### Calculated band gap, electron affinity and ionisation energy of films with (11-20) faces

Listed below are the band gap, electron affinity and ionisation energy of 8 films with (11-20) faces. All values were obtained from calculations with AM05 in Quantum ESPRESSO 7.5. All calculations were performed on structures previously relaxed with PBE.

| crystal | crystal structure | film | band gap (eV) | electron affinity (eV) | ionisation energy (eV) |
|---|---|---|---|---|---|
| InN(11-20) | wurtzite | 9.0 Å | 0.4 | 4.924 | 5.31 |
| GaInSb2(11-20) | R3m | 11.4 Å | 0.4 | 4.037 | 4.49 |
| Li2NbBiO6(11-20) | R-3 | 10.5 Å | 0.8 | 6.271 | 7.07 |
| GaBPN(11-20) | R3m | 9.6 Å | 0.9 | 4.152 | 5.02 |
| CdHg2S3(11-20) | P3m1 | 8.5 Å | 1.0 | 4.728 | 5.68 |
| Si5Ge(11-20) | P3m1 | 7.8 Å, H-capped | 1.2 | 3.447 | 4.62 |
| NaBiTe2(11-20) | R-3m | 9.0 Å | 1.2 | 3.620 | 4.86 |
| BeTe(11-20) | wurtzite | 16.0 Å | 2.2 | 3.006 | 5.16 |

Crystals with a larger electron affinity mostly have a higher ionisation energy as well. An exception is found in GaInSb2(11-20) and BeTe(11-20): GaInSb2(11-20) has the larger electron affinity of the two (4.037 eV against 3.006 eV), yet its ionisation energy is lower than that of BeTe(11-20) (4.49 eV against 5.16 eV). The ionisation energy ranges from 4.49 eV for GaInSb2(11-20) to 7.07 eV for Li2NbBiO6(11-20).